## Table of net spin moment per atom and band gap for crystals of two elements

SCAN calculations in VASP 6.6.1 gave the net spin moment per atom and band gap listed here for 6 crystals of two elements. Before these calculations, the crystal structures had been relaxed with rev-vdW-DF2. The mean atomic mass is not a calculated result but follows from the formula.

\begin{tabular}{lrrrr}
\hline
crystal & structure & net moment per atom (μB) & band gap (eV) & mean atomic mass (u) \\
\hline
MnI2 & C2/m & 0.0 & 2.19 & 103 \\
CrBr3 & R-3 & 0.8 & 2.34 & 73 \\
NiO & rock salt & 1.0 & 0.86 & 37 \\
CrS2 & CdI2 type & 0.7 & 0.00 & 39 \\
ReTe2 & CdI2 type & 0.4 & 0.00 & 147 \\
FeTe2 & P6\_3/mmc & 0.7 & 0.00 & 104 \\
\hline
\end{tabular}

NiO has the largest net spin moment per atom in the table, 1.0 μB, and MnI2 the smallest net spin moment per atom, 0.0 μB. Crystals with a higher mean atomic mass mostly have a smaller net spin moment per atom. Compare CrBr3 and CrS2: the mean atomic mass of CrBr3 is higher (73 u against 39 u), but its net spin moment per atom is larger (0.8 μB against 0.7 μB). MnI2 (103 u) and FeTe2 (104 u) hardly differ in mean atomic mass, but their net spin moment per atom is 0.0 μB and 0.7 μB.